**Single layers: in-plane Young's modulus and band gap**

The in-plane Young's modulus and band gap shown below were not measured but calculated, with LDA in SIESTA, for 7 single layers.

```
crystal  in-plane Young's modulus (N/m)  band gap (eV)
Ge                                52.92           0.00
CuSnO2                            63.97           0.00
GeSe2                             51.75           0.00
InTe                              46.72           1.73
InSe                              52.43           1.74
ZnSnBr6                           23.43           1.81
InS                               57.88           2.07
```

Reading down the column, we find that the in-plane Young's modulus is highest for CuSnO2, at 63.97 N/m, and lowest for ZnSnBr6, at 23.43 N/m. If we compare the band gap with the in-plane Young's modulus, no clear pattern appears in these data.